### Calculated distance to the site's neighbours, substitution energy and change in volume per atom of tellurium-doped crystals

The table lists the distance to the site's neighbours, substitution energy and change in volume per atom of 17 tellurium-doped crystals. All values were calculated with MACE-MPA-0+D3(BJ) in MACE.

```
crystal     crystal structure                      defect  mean distance to neighbours (Å)  substitution energy (eV)  change in volume (%)
Sn2SeS3                  P3m1  Te-doped, cell of 36 atoms                           2.8613                       0.8                  1.93
In3SbP2                  P3m1  Te-doped, cell of 24 atoms                           2.8879                       0.1                  2.46
Al2In2AsP3                 Pm  Te-doped, cell of 32 atoms                           2.7566                       0.3                  0.97
Al2AsP                    R3m  Te-doped, cell of 28 atoms                           2.6658                       0.3                  1.14
InSe                 P6_3/mmc  Te-doped, cell of 32 atoms                           2.8145                       0.6                  1.01
Ga2InAsP2               I-4m2  Te-doped, cell of 30 atoms                           2.6793                       0.1                  1.61
SbSI                     Pnma  Te-doped, cell of 24 atoms                           2.9502                       1.4                 -0.95
WMoSe2S2                 P3m1  Te-doped, cell of 24 atoms                           2.6935                       0.8                  1.45
Mo2SeS3                 P-3m1  Te-doped, cell of 36 atoms                           2.6850                       0.9                  1.15
KBr                 CsCl type  Te-doped, cell of 32 atoms                           3.4488                       3.5                  2.85
SrTiO3       cubic perovskite  Te-doped, cell of 35 atoms                           2.0807                       7.3                  3.01
BiI                      C2/m  Te-doped, cell of 24 atoms                           2.9482                       0.8                 -0.45
AlGa2As3                 Imm2  Te-doped, cell of 30 atoms                           2.6753                       0.3                  1.22
CdI2                   P6_3mc  Te-doped, cell of 24 atoms                           2.8666                       1.6                  0.72
Al8Se7S                  P3m1  Te-doped, cell of 64 atoms                           2.6269                       1.0                  0.67
HfSnSe4                 P-3m1  Te-doped, cell of 24 atoms                           2.8892                       0.8                  1.22
MgZnSeS                  P3m1  Te-doped, cell of 36 atoms                           2.6404                       0.8                  1.25
```

The distance to the site's neighbours ranges from 2.0807 Å for Te-doped SrTiO3 to 3.4488 Å for Te-doped KBr. Within this table, the distance to the site's neighbours and the change in volume per atom show no evident correlation. All defects considered here carry no charge. Atoms are exchanged with the pure elements in computing their energies.